Mean nearest-neighbour distance and surface energy in films that contain silicon

This table holds mean nearest-neighbour distance and surface energy of 17 films that contain silicon. Each value is a PET-OMAD-S result from UPET 0.3.1.

| crystal | crystal structure | film | mean nearest-neighbour distance (Å) | surface energy (J/m²) |
|---|---|---|---|---|
| HfTi2Si3C6(010) | Cm | 14.5 Å | 1.918 | 1.79 |
| Si5Ge3C2(100) | I-4m2 | 7.1 Å | 2.090 | 1.10 |
| CoNiSi2(100) | Pmn2_1 | 4.8 Å | 2.221 | 2.27 |
| NiIrSi2(100) | Pmn2_1 | 5.2 Å | 2.290 | 2.14 |
| PtSi(100) | Pnma | 8.5 Å | 2.386 | 1.65 |
| IrSi(100) | Pnma | 8.4 Å | 2.386 | 2.77 |
| ReSi(001) | P2_13 | 4.8 Å | 2.422 | 2.18 |
| PdSi(001) | Pmmn | 20.0 Å | 2.439 | 1.21 |
| RuSi(110) | CsCl type | 8.3 Å | 2.464 | 1.80 |
| NbV2Si6(001) | C222 | 19.4 Å | 2.479 | 2.18 |
| HfTiSi2(010) | Pmc2_1 | 15.4 Å | 2.504 | 2.41 |
| CaPd2Si2(100) | I4/mmm | 6.2 Å | 2.515 | 1.20 |
| W2MoSi6(001) | C222 | 19.8 Å | 2.516 | 1.89 |
| MoSiGe(110) | I4mm | 9.2 Å | 2.562 | 1.88 |
| TaSiAs(100) | P4/nmm | 8.7 Å | 2.571 | 2.05 |
| TiNbSi2(010) | Cmmm | 6.7 Å | 2.573 | 1.25 |
| LiYSi(10-10) | P-62m | 6.0 Å | 2.699 | 1.39 |

The surface energy ranges from 1.10 J/m² for Si5Ge3C2(100) to 2.77 J/m² for IrSi(100). In this table, surface energy and mean nearest-neighbour distance show no clear relation. Similar surface energy does not mean similar mean nearest-neighbour distance. For HfTi2Si3C6(010) and RuSi(110), the surface energy is 1.79 J/m² and 1.80 J/m², the mean nearest-neighbour distance 1.918 Å and 2.464 Å.